### A table of crystals that contain lead with their transverse speed of sound, volume per atom and Young's modulus

The following table holds 17 crystals that contain lead. For each of them the transverse speed of sound, volume per atom and Young's modulus were calculated with PBEsol, and the program used was VASP.

```
crystal              transverse speed of sound (km/s)  volume per atom (Å³)  Young's modulus (GPa)
TaAlPb2O6 (P4/mmm)                                3.3                  12.2                  276.7
ZrPbN2 (R-3m)                                     3.2                  14.5                  244.0
TiSnPb2O6 (P4mm)                                  2.5                  13.2                  142.2
PbO (rock salt)                                   1.9                  17.1                  104.2
Ge3PbSe4 (Pm-3m)                                  2.5                  23.4                  102.3
Sc3GaPb (Pm-3m)                                   2.6                  25.0                   92.6
SnPb2S3 (I4/mmm)                                  2.2                  25.0                   82.7
Pb3SeS2 (P-3m1)                                   2.0                  26.6                   81.2
Mg4SiPb (P4/mmm)                                  2.8                  23.6                   76.8
SnPb4Se5 (I4/mmm)                                 1.9                  28.0                   76.3
Sn4Pb2Te3Se3 (P2/m)                               2.0                  29.4                   73.3
BaPb3F8 (Pm-3m)                                   1.8                  17.6                   66.0
La3PbTe4 (Pm-3m)                                  1.8                  33.1                   58.2
CaSn2Pb (P4/mmm)                                  1.7                  26.8                   56.9
NaPb (P4/mmm)                                     1.5                  27.5                   37.6
Cd3Pb (Cu3Au type)                                1.0                  23.7                   27.6
CdCu2Pb (Heusler)                                 0.3                  17.7                    2.2
```

The transverse speed of sound is highest for TaAlPb2O6, at 3.3 km/s, and lowest for CdCu2Pb, at 0.3 km/s. On the whole, the transverse speed of sound is higher where the Young's modulus is higher, although this is a tendency and not a strict rule. PbO and Mg4SiPb go against this. Although PbO has the higher Young's modulus of the two (104.2 GPa and 76.8 GPa), its transverse speed of sound of 1.9 km/s is lower than the 2.8 km/s of Mg4SiPb.